For each of 9 crystals of space group P3m1 that contain nitrogen, density, formation energy and lattice parameter a are given. These were obtained with r2SCAN, run in VASP.

\begin{tabular}{lrrr}
\hline
crystal & density (g/cm³) & formation energy (eV/atom) & a (Å) \\
\hline
Y2AlInN4 & 4.99 & -1.1797 & 3.61 \\
Al5In3N8 & 5.00 & -0.9794 & 3.26 \\
AlInAsN & 5.09 & -0.2823 & 3.73 \\
Ga3PN2 & 5.26 & -0.3658 & 3.40 \\
GaIn5As3N3 & 7.41 & 0.1916 & 3.54 \\
TiCr3Mo4N8 & 7.82 & -0.6406 & 2.81 \\
HfTaNb2N4 & 11.29 & -1.4173 & 2.98 \\
Hf2TaNbN4 & 12.90 & -1.6004 & 3.04 \\
Ta2W4CN5 & 15.67 & -0.4507 & 2.87 \\
\hline
\end{tabular}

The lattice parameter a ranges from 2.81 Å for TiCr3Mo4N8 to 3.73 Å for AlInAsN. A tendency is seen: as the lattice parameter a rises, the density mostly falls. Compare GaIn5As3N3 (lattice parameter a 3.54 Å, density 7.41 g/cm³) with Al5In3N8 (lattice parameter a 3.26 Å, density 5.00 g/cm³). GaIn5As3N3 has the larger lattice parameter a, yet the higher density.